# Calculated formation energy, mean nearest-neighbour distance and lattice parameter c of crystals of space group I-4m2 that contain tellurium

Calculations with AM05, carried out in VASP, give the formation energy, mean nearest-neighbour distance and lattice parameter c of the 7 crystals of space group I-4m2 that contain tellurium listed below.

| crystal | formation energy (eV/atom) | mean nearest-neighbour distance (Å) | c (Å) |
|---|---|---|---|
| Sc2GeTe2Se2 | -0.9630 | 2.7732 | 11.455 |
| GeSb2Te2Se2 | -0.0640 | 2.8814 | 11.826 |
| GeSb2Te4 | -0.0106 | 2.9773 | 11.922 |
| GeBi2Te2Se2 | -0.1095 | 2.9243 | 11.998 |
| GeBi2Te4 | -0.0574 | 3.0127 | 12.099 |
| SnBi2Te4 | -0.1372 | 3.1067 | 12.402 |
| PbBi2Te4 | -0.1511 | 3.1065 | 12.581 |

SnBi2Te4 has the largest mean nearest-neighbour distance in the table, 3.1067 Å, and Sc2GeTe2Se2 the smallest mean nearest-neighbour distance, 2.7732 Å. A tendency can be seen for the lattice parameter c to be larger in crystals whose mean nearest-neighbour distance is larger. Compared with GeBi2Te2Se2, GeSb2Te4 has the larger mean nearest-neighbour distance (2.9773 Å against 2.9243 Å). Even so, its lattice parameter c is smaller: 11.922 Å against 11.998 Å. No single direction holds for the mean nearest-neighbour distance along GeBi2Te4 3.0127 Å, SnBi2Te4 3.1067 Å, PbBi2Te4 3.1065 Å, although only one element changes down its group.